This table collects calculated band gaps for 14 crystals that contain aluminium. The calculations used PBE0 and were carried out in VASP 6.6.1. The crystal structures were relaxed with r2SCAN before these calculations. The mean atomic mass is computed from the formula and is not an output of the calculations.

| crystal | structure | band gap (eV) | mean atomic mass (u) |
|---|---|---|---|
| AlN | wurtzite | 6.34 | 20.5 |
| GaAl3N4 | Cm | 5.64 | 25.8 |
| La2YAl3O9 | P-3m1 | 5.43 | 39.4 |
| InAlN2 | Pca2_1 | 3.40 | 42.5 |
| Al3GaP4 | Cc | 3.00 | 34.3 |
| Sc2AlIn3N6 | Fmmm | 2.63 | 45.4 |
| AlAgTe2 | I-42d | 2.63 | 97.5 |
| Al3BP4 | Cc | 2.57 | 27.0 |
| TiAl2PbO6 | I-42m | 2.48 | 40.5 |
| AlGaAg2Te4 | I-4 | 2.15 | 102.9 |
| InAlSb2 | P-4m2 | 1.94 | 96.3 |
| AlGaInSb2P | C222_1 | 1.58 | 81.0 |
| AlGa2InSb4 | P3m1 | 1.20 | 96.0 |
| AlGa2SbAs2 | P3m1 | 1.18 | 73.0 |

The band gap mostly decreases as the mean atomic mass increases, with some exceptions. Compare InAlN2 and Al3BP4: the mean atomic mass is 42.5 u for InAlN2 and 27.0 u for Al3BP4, so InAlN2 has the higher mean atomic mass. Its band gap is nevertheless larger, at 3.40 eV against 2.57 eV. Likewise, AlAgTe2 has a higher mean atomic mass than AlGa2SbAs2 (97.5 u and 73.0 u), while its band gap of 2.63 eV is larger than the 1.18 eV found for AlGa2SbAs2.